We calculated the change in volume per atom and distance to the site's neighbours for 15 point defects in crystals that contain zirconium, using PET-OMat-S in UPET 0.3.1, and collected the results in the table that follows.

| crystal | crystal structure | defect | change in volume (%) | mean distance to neighbours (Å) |
|---|---|---|---|---|
| Zr2VN3 | P-3m1 | 25% Sn | 12.83 | 3.03 |
| ZrTiPt2Si4 | Pm | 12.5% Au | 0.86 | 2.74 |
| Zr2Co2BiSb | R3m | Se-doped, cell of 24 atoms | −2.17 | 2.60 |
| ZrFe2PbO6 | R3 | Ca-doped, cell of 40 atoms | −1.09 | 2.43 |
| ZrHfCo4Si4 | P4/mmm | 12.5% Al | 1.96 | 2.41 |
| Zr4NbN5 | C2/m | 6.67% O | 0.18 | 2.39 |
| Zr5Ga2C3 | R-3m | Hf-doped, cell of 30 atoms | −0.24 | 2.37 |
| Zr3HfN4 | Pm-3m | Nb-doped, cell of 32 atoms | −0.25 | 2.34 |
| Zr3HfCN3 | Pmmm | Ti-doped, cell of 32 atoms | −0.87 | 2.27 |
| ZrTiPb2O6 | Amm2 | 8.33% N | 0.88 | 2.14 |
| ZrHfCrN3 | P3m1 | Al-doped, cell of 36 atoms | 0.17 | 2.08 |
| Zr3HfO8 | Pmm2 | Sn-doped, cell of 24 atoms | 0.86 | 2.03 |
| ZrSiO4 | I4_1/a | Sb-doped, cell of 48 atoms | 2.00 | 1.90 |
| ZrNb3Si2C6 | P3m1 | 4.17% N | −0.46 | 1.81 |
| ZrHfSi2O8 | I-4m2 | 25% B | −2.52 | 1.50 |

If you run down the column, Zr2VN3 with 25% Sn has the largest change in volume per atom at 12.83 %, and ZrHfSi2O8 with 25% B has the smallest at −2.52 %. Sorting by distance to the site's neighbours leaves the changes in volume per atom scattered, so for this set there is no clear link between them.